**Distance to the site's neighbours and change in volume per atom of point defects in crystals that contain arsenic**

For 13 point defects in crystals that contain arsenic, the table gives the distance to the site's neighbours and change in volume per atom, as calculated with r2SCAN in the unnamed plane-wave code.

| crystal | crystal structure | defect | mean distance to neighbours (Å) | change in volume (%) |
|---|---|---|---|---|
| Cd2Si2As3P | C2 | Ag-doped, cell of 32 atoms | 2.57 | -0.6 |
| Al5GaAs3P2N | Cm | Sn-doped, cell of 36 atoms | 2.57 | 2.3 |
| Al6Sb3AsP2 | Pmm2 | Cd-doped, cell of 48 atoms | 2.75 | 0.5 |
| Al2GaAs2P | Cm | Te-doped, cell of 36 atoms | 2.68 | 1.8 |
| Al8SbAs7 | C2 | Zn-doped, cell of 32 atoms | 2.49 | -0.2 |
| Ga4In2As3P3 | P1 | Si-doped, cell of 36 atoms | 2.37 | -0.9 |
| AlGa2AsP2 | P3m1 | Se-doped, cell of 24 atoms | 2.53 | 0.8 |
| Al7GaAs8 | P-4m2 | Mg-doped, cell of 32 atoms | 2.56 | 1.0 |
| Ga2AsN | R3m | C-doped, cell of 28 atoms | 2.05 | -0.6 |
| In2SbAs | P3m1 | Te-doped, cell of 36 atoms | 2.93 | 0.8 |
| MgRh6As4 | P-6m2 | Ni-doped, cell of 33 atoms | 2.41 | -0.6 |
| GaAs | wurtzite | Ni-doped, cell of 36 atoms | 2.33 | -1.0 |
| Ga4In3As2P5 | Cm | 16.7% Sn | 2.61 | 1.1 |

The largest distance to the site's neighbours belongs to Te-doped In2SbAs, at 2.93 Å. The smallest belongs to C-doped Ga2AsN, at 2.05 Å. Distance to the site's neighbours and change in volume per atom mostly rise together: a larger distance to the site's neighbours usually means a larger change in volume per atom. This does not hold for Te-doped In2SbAs and Sn-doped Al5GaAs3P2N. The distance to the site's neighbours of Te-doped In2SbAs, 2.93 Å, exceeds the 2.57 Å of Sn-doped Al5GaAs3P2N, but the change in volume per atom of Te-doped In2SbAs is smaller: 0.8 % against 2.3 %. Ag-doped Cd2Si2As3P and Mg-doped Al7GaAs8: distance to the site's neighbours 2.57 Å and 2.56 Å, change in volume per atom -0.6 % and 1.0 %. Almost equal in the one, clearly apart in the other.